# Films that contain cobalt: surface energy and mean nearest-neighbour distance

Listed below are 17 films that contain cobalt. For each, the surface energy and mean nearest-neighbour distance were calculated with MACE-MPA-0, using MACE.

| crystal | crystal structure | film | surface energy (J/m²) | mean nearest-neighbour distance (Å) |
|---|---|---|---|---|
| CoNiPtRu(110) | P4mm | 5.6 Å | 2.31 | 2.54 |
| CoPd(11-20) | R-3m | 6.7 Å | 1.66 | 2.51 |
| CoNiRu2(110) | Pmmm | 4.2 Å | 1.94 | 2.49 |
| Al2CoIr(110) | P4/mmm | 4.1 Å | 2.07 | 2.47 |
| CoCu3(11-20) | R-3m | 7.5 Å | 1.71 | 2.44 |
| Co3Pd(110) | Pmmm | 8.3 Å | 1.73 | 2.43 |
| CoIrSiGe(100) | P2_1 | 9.4 Å | 1.25 | 2.41 |
| Co4Rh(010) | Immm | 3.5 Å | 2.38 | 2.40 |
| CoPdSiGe(110) | P4mm | 9.3 Å | 0.71 | 2.38 |
| TiCoSi(010) | Pnma | 3.7 Å | 2.35 | 2.34 |
| CoNiSi(110) | half-Heusler | 9.5 Å | 1.53 | 2.31 |
| CoNiSi4(101) | P4/mmm | 9.2 Å | 1.33 | 2.30 |
| MnCoSi(100) | Pnma | 5.6 Å | 2.22 | 2.30 |
| Co3Ni2Si10(100) | C2/m | 11.0 Å | 1.61 | 2.30 |
| FeCoB(010) | Pbcm | 10.1 Å | 3.25 | 2.06 |
| FeCoB2(010) | Amm2 | 8.6 Å | 2.64 | 1.93 |
| Co2C(100) | Pnnm | 10.7 Å | 2.27 | 1.87 |

The surface energy and the mean nearest-neighbour distance show no clear relation in this table. The largest value of the mean nearest-neighbour distance is 2.54 Å, for CoNiPtRu(110). The smallest is 1.87 Å, for Co2C(100).